We used VASP with LDA to calculate the effective hole mass and minimum direct gap of 6 crystals of space group Pm. The table shows what came out. All crystal structures come from an earlier relaxation with rVV10. The mean atomic mass column is simply worked out from each formula.

```
crystal	mean atomic mass (u)	hole mass (mₑ)	minimum direct gap (eV)
Ge4TeSeS2	70.2	0.4	0.76
WMo3Se12	88.7	0.4	0.32
Ge4Sn4TeSe7	90.4	0.5	0.65
MgGeSn2O4	49.8	1.1	1.96
WMo3O12	41.5	1.7	2.29
Sn4TeSeS2	93.2	0.9	0.75
```

When we compare the effective hole mass with the minimum direct gap, we see that a larger effective hole mass usually comes with a larger minimum direct gap. Ge4Sn4TeSe7 and Ge4TeSeS2 depart from this pattern. The effective hole mass is larger for Ge4Sn4TeSe7 (0.5 mₑ) than for Ge4TeSeS2 (0.4 mₑ), yet the minimum direct gap of Ge4Sn4TeSe7, at 0.65 eV, is smaller than the 0.76 eV found for Ge4TeSeS2. The 3 crystals that contain tellurium have a mean effective hole mass of 0.6 mₑ, compared with 1.1 mₑ for the others.